Let's look at 6 crystals of four elements. We use VASP with SCAN to calculate their volume per atom, band gap, density of states near the Fermi level and density, and the table sums them up.

```
crystal             volume per atom (Å³)  band gap (eV)  DOS within 0.2 eV of the Fermi level (states/eV per atom)  density (g/cm³)
Ca6SiGeN2 (Fm-3m)                   21.9            0.0                                                       0.77            2.793
Zr2HfNbSi4 (Pm)                     16.8            0.0                                                       0.38            7.013
Si4Ge2SnC3 (I-4m2)                  15.2            0.0                                                       0.11            4.497
SrNb2PbO6 (P4/mmm)                  13.5            0.0                                                       0.33            7.105
CoNiIrSi6 (I4mm)                    13.4            0.0                                                       0.28            6.580
TaWSiC (C2/m)                       12.8            0.0                                                       0.35           13.106
```

Of all these crystals, Ca6SiGeN2 shows the lowest density at 2.793 g/cm³, while TaWSiC reaches 13.106 g/cm³, the highest density here. If we compare any two crystals, the one with the larger volume per atom most often has the lower density. Not every pair follows it. Zr2HfNbSi4 has a volume per atom of 16.8 Å³ and Si4Ge2SnC3 one of 15.2 Å³, but the density of Zr2HfNbSi4 is 7.013 g/cm³, which is higher than the 4.497 g/cm³ of Si4Ge2SnC3. Why is Zr2HfNbSi4 denser than Si4Ge2SnC3 when its volume per atom is larger? It comes down to mass. The mean atomic mass of Zr2HfNbSi4 is 71 u, while that of Si4Ge2SnC3 is 41 u, and density is mass over volume per atom.